# Mean nearest-neighbour distance, Young's modulus, elastic constant C11 and transverse speed of sound for a set of crystals that contain vanadium

Using PET-OMat-S as implemented in UPET, the mean nearest-neighbour distance, Young's modulus, elastic constant C11 and transverse speed of sound of 19 crystals that contain vanadium were calculated. The results are shown below.

```
crystal,structure,mean nearest-neighbour distance (Å),Young's modulus (GPa),C11 (GPa),transverse speed of sound (km/s)
Y3VO6,P-62m,2.0741,76.80,139,2.646
ZrV4N5,R-3m,2.0871,302.45,384,4.236
VIrSi,half-Heusler,2.4899,192.37,244,2.775
Na4VO4,I-4,2.0092,42.44,48,2.784
VMoN2,R-3m,2.0974,241.89,415,3.404
Li6VBr8,Fm-3m,2.7057,33.74,37,1.925
LaVSO2,P4/mmm,2.2588,141.64,242,3.148
VCrP2,P-3m1,2.3471,311.35,258,4.905
TaVN2,P-6m2,2.1372,545.30,618,4.519
V8Pt,I4/mmm,2.5614,153.44,291,2.622
ZrV6N7,R-3,1.9764,110.56,364,2.489
VGaSiC,P3m1,2.0224,53.94,112,2.075
V2MnCoSb2,R3m,2.4775,155.16,196,2.801
V2NiMoSi2,R3m,2.4346,95.56,212,2.356
Li2VCo3O8,R3m,1.8316,172.56,242,3.831
V2W,I4/mmm,2.6438,115.77,300,1.929
Hf4VN3,P6_3/mmc,2.3350,212.89,300,2.581
VCoSi,P-62m,2.3605,253.83,317,3.963
Ti2VPt,Heusler,2.7017,138.38,228,2.341
```

The elastic constant C11 ranges from 37 GPa for Li6VBr8 to 618 GPa for TaVN2. Where the elastic constant C11 is higher, the Young's modulus is mostly higher as well. ZrV6N7 goes against this trend. Its elastic constant C11 is higher than that of VIrSi, 364 GPa against 244 GPa. Yet its Young's modulus is lower, 110.56 GPa against 192.37 GPa. A further case of this kind is V2W compared with Li2VCo3O8. Although V2W has the higher elastic constant C11 of the two, at 300 GPa against 242 GPa, its Young's modulus is lower, at 115.77 GPa against 172.56 GPa. Averaged over the 5 crystals that contain nitrogen, the elastic constant C11 is 416 GPa, compared with 205 GPa for the rest.